The table below gives the bulk modulus, shear modulus and product of resistivity and mean free path of 12 crystals of three elements, as calculated with PBE in VASP.

```
crystal	bulk modulus (GPa)	shear modulus (GPa)	resistivity × mean free path (×10⁻¹⁶ Ω m²)
MoSiC2 (P-4m2)	204.50	67.08	8.10
Sc3CuRu2 (P-3m1)	125.02	53.99	18.76
BaZn2B2 (I4/mmm)	62.39	32.05	13.58
LiPd2Sn (Heusler)	107.97	22.94	8.46
HfMoC (P3m1)	210.38	59.15	21.63
Sc3TlB (Pm-3m)	76.70	54.67	17.86
TiVC (R3m)	169.50	44.33	9.14
Sc3AlN (Pm-3m)	109.20	86.02	19.37
TaMoN2 (Pmm2)	337.68	181.91	11.41
YZn2Cu (Heusler)	76.67	16.71	14.62
MgScB4 (Immm)	170.23	157.55	22.13
Ca3GeP (Pm-3m)	35.61	21.86	21.30
```

No clear relation between the shear modulus and the product of resistivity and mean free path can be discerned in this table. Of the crystals listed, 4 contain scandium. Their mean product of resistivity and mean free path is 19.53 ×10⁻¹⁶ Ω m², compared with 13.53 ×10⁻¹⁶ Ω m² for the others.